Mean nearest-neighbour distance and Poisson's ratio computed for crystals that contain scandium

Listed below are the mean nearest-neighbour distance and Poisson's ratio of 14 crystals that contain scandium, as calculated using PBE and the unnamed code.

```
crystal     structure  mean nearest-neighbour distance (Å)  Poisson's ratio
Sc2HgS4         P-42m                                2.478             0.33
Sc2VN3          P-3m1                                2.164             0.21
Sc2O3            R-3c                                2.074             0.30
ScAlO3            R3c                                1.927             0.27
Y2Sc3In3N8       Pmm2                                2.305             0.25
Sc2TaNbO8          P2                                1.959             0.33
BaSc4Si3       P4/mmm                                2.845             0.24
Sc3InN4          R-3m                                2.267             0.23
ScZnTlO4          R3m                                2.071             0.35
Sc4CN3          Pm-3m                                2.277             0.21
YScInN3          Imm2                                2.308             0.26
Lu3ScS4         Pm-3m                                2.675             0.30
ScInTeS2         Imm2                                2.541             0.33
Sc3InO6            R3                                2.082             0.31
```

- Despite a similar mean nearest-neighbour distance, 1.927 Å for ScAlO3 and 1.959 Å for Sc2TaNbO8, the two crystals differ considerably in Poisson's ratio: 0.27 and 0.33.
- A comparison of the mean nearest-neighbour distance with the Poisson's ratio reveals no clear trend for the crystals listed.
- Those 5 crystals that contain nitrogen show a mean Poisson's ratio of 0.23, whereas the others show 0.31.